# Distance to the site's neighbours and change in volume per atom of lithium-doped crystals from calculation

Below are 16 lithium-doped crystals. Their distance to the site's neighbours and change in volume per atom come from PET-OMat-S calculations carried out in UPET.

| crystal | crystal structure | defect | mean distance to neighbours (Å) | change in volume (%) |
|---|---|---|---|---|
| CdHgS2 | R3m | Li-doped, cell of 28 atoms | 2.4533 | −1.730 |
| MgCu2O3 | Pmmn | Li-doped, cell of 48 atoms | 2.0431 | −0.862 |
| MgScB4 | Pmmm | Li-doped, cell of 24 atoms | 2.5023 | −0.825 |
| MgZnCdO3 | P3m1 | Li-doped, cell of 24 atoms | 2.2133 | −0.793 |
| MgZn2O3 | P3m1 | Li-doped, cell of 48 atoms | 1.9977 | −0.732 |
| LaAu2Si2 | I4/mmm | Li-doped, cell of 25 atoms | 2.6256 | −0.640 |
| ZnO | wurtzite | Li-doped, cell of 36 atoms | 2.0038 | −0.588 |
| BiFeO3 | R3c | Li-doped, cell of 40 atoms | 2.1809 | −0.479 |
| Be4GaRe | F-43m | Li-doped, cell of 48 atoms | 2.6044 | −0.418 |
| Ag | P6_3/mmc | Li-doped, cell of 36 atoms | 2.9108 | −0.341 |
| ZnAlGaO4 | Imma | Li-doped, cell of 28 atoms | 1.9966 | −0.219 |
| Fe3Co2Ni | P-3m1 | Li-doped, cell of 36 atoms | 2.4514 | −0.063 |
| Mg4ZnO5 | R-3m | Li-doped, cell of 40 atoms | 2.1659 | 0.223 |
| AlCu | WC type | Li-doped, cell of 36 atoms | 2.6956 | 0.414 |
| ZnS | P6_3mc | Li-doped, cell of 36 atoms | 2.3944 | 0.446 |
| Al3NiCu | P-3m1 | Li-doped, cell of 30 atoms | 2.6097 | 0.500 |

No clear link between distance to the site's neighbours and change in volume per atom can be seen in these values.